Using PBE as implemented in VASP, we computed the maximum atomic spin moment, formation energy and volume per atom of 11 crystals that contain scandium, and the table shows them side by side. No calculation is behind the mean atomic mass. The formula of each crystal determines it.

| crystal | structure | max. spin moment of an atom (μB) | formation energy (eV/atom) | mean atomic mass (u) | volume per atom (Å³) |
|---|---|---|---|---|---|
| ScCoSi | Pnma | 0.00 | -0.840 | 43.99 | 14.6 |
| Sc5Mn2Cd4 | Pbam | 2.99 | -0.123 | 71.30 | 20.6 |
| Sc3Co5B2 | P4/mbm | 0.00 | -0.506 | 45.12 | 12.0 |
| ScFeBi2O6 | Cm | 3.93 | -1.746 | 61.48 | 14.8 |
| ScNiSn | Pnma | 0.00 | -0.627 | 74.12 | 18.2 |
| Sc4Co7Ge6 | Im-3m | 0.00 | -0.607 | 60.48 | 14.2 |
| Sc2MnMo2Ge3 | Ibam | 2.52 | -0.397 | 69.33 | 16.2 |
| Sc2Fe7P4 | Pmn2_1 | 1.90 | -0.731 | 46.52 | 12.5 |
| Sc2Fe5C4 | Pbam | 0.33 | -0.053 | 37.93 | 9.6 |
| Sc4Zr2InNi2 | Immm | 0.00 | -0.331 | 66.05 | 20.4 |
| RbScCuN2 | P-4m2 | 0.22 | -0.404 | 44.40 | 19.2 |

Compare ScFeBi2O6 and Sc4Co7Ge6: nearly equal in mean atomic mass (61.48 u and 60.48 u), they differ clearly in maximum atomic spin moment (3.93 μB and 0.00 μB). Knowing the mean atomic mass of a crystal here says little about its maximum atomic spin moment. Averaged over the 3 crystals that contain cobalt, the maximum atomic spin moment comes to 0.00 μB. For the others it is 1.49 μB.